### Computed outward shift of the neighbours and defect formation energy for silicon vacancies in crystals that contain germanium

We calculated the outward shift of the neighbours and defect formation energy of 11 silicon vacancies in crystals that contain germanium with PBE, running the calculations in GPAW. The table gathers the results.

| crystal | crystal structure | defect | mean outward shift of neighbours (Å) | defect formation energy (eV) |
|---|---|---|---|---|
| Ti4Si3Ge | Fmmm | Si vacancy (next to 4 Si and 8 Ti), cell of 31 atoms | −0.020 | 2.09 |
| Ge2SiN4 | Cc | Si vacancy, cell of 27 atoms | 0.133 | 9.56 |
| SiGe | Cm | Si vacancy (site 2 of 6), cell of 35 atoms | −0.597 | 2.76 |
| Si2GeN4 | Pm | Si vacancy (site 4 of 4), cell of 27 atoms | 0.434 | 10.12 |
| Si5Ge2C3 | Cm | Si vacancy (site 5 of 5), cell of 29 atoms | 0.036 | −0.10 |
| Si3Ge5 | P3m1 | Si vacancy (site 2 of 3), cell of 31 atoms | −0.118 | 2.07 |
| Si5Ge | I-4m2 | Si vacancy (site 2 of 3), cell of 29 atoms | −0.255 | 3.69 |
| Si7Ge | P-43m | Si vacancy (next to 4 Si), cell of 31 atoms | −0.292 | 3.45 |
| SiGe3O8 | P2/m | Si vacancy, cell of 47 atoms | 0.167 | 13.32 |
| Si4Ge2SnC3 | P3m1 | Si vacancy (site 3 of 4), cell of 29 atoms | 0.639 | 1.86 |
| Si4Ge3 | Cm | Si vacancy (site 2 of 8), cell of 27 atoms | −0.195 | 2.55 |

For defect formation energy and outward shift of the neighbours, this table shows no clear relation. The highest defect formation energy belongs to the Si vacancy in SiGe3O8 (13.32 eV), the lowest to the Si vacancy in Si5Ge2C3 (−0.10 eV).